## Table of minimum optical phonon frequency and elastic constant C11 for crystals of space group R3

The following table holds calculated minimum optical phonon frequency and elastic constant C11 for 8 crystals of space group R3. The calculations used PET-OMat-S and were run in UPET.

| crystal | min. optical phonon at Γ (cm⁻¹) | C11 (GPa) |
|---|---|---|
| Cr2BiPO6 | 113.08 | 195.46 |
| NbVAg2O6 | 67.77 | 163.54 |
| TiCuSn2O6 | 85.59 | 182.01 |
| Fe2SnPbO6 | 84.32 | 239.09 |
| Li2TaPO6 | 171.33 | 326.26 |
| CrPt3Si4 | 65.90 | 236.21 |
| Li2TaAsO6 | 183.04 | 282.05 |
| Li2TaSbO6 | 151.38 | 257.51 |

A higher elastic constant C11 is, for the most part, accompanied by a higher minimum optical phonon frequency. Compare Fe2SnPbO6 and Cr2BiPO6: the first has the higher elastic constant C11, 239.09 GPa against 195.46 GPa, but its minimum optical phonon frequency is lower, 84.32 cm⁻¹ against 113.08 cm⁻¹. One element changing down its group gives the series Li2TaPO6 326.26 GPa, Li2TaAsO6 282.05 GPa, Li2TaSbO6 257.51 GPa, and in it the elastic constant C11 falls without interruption.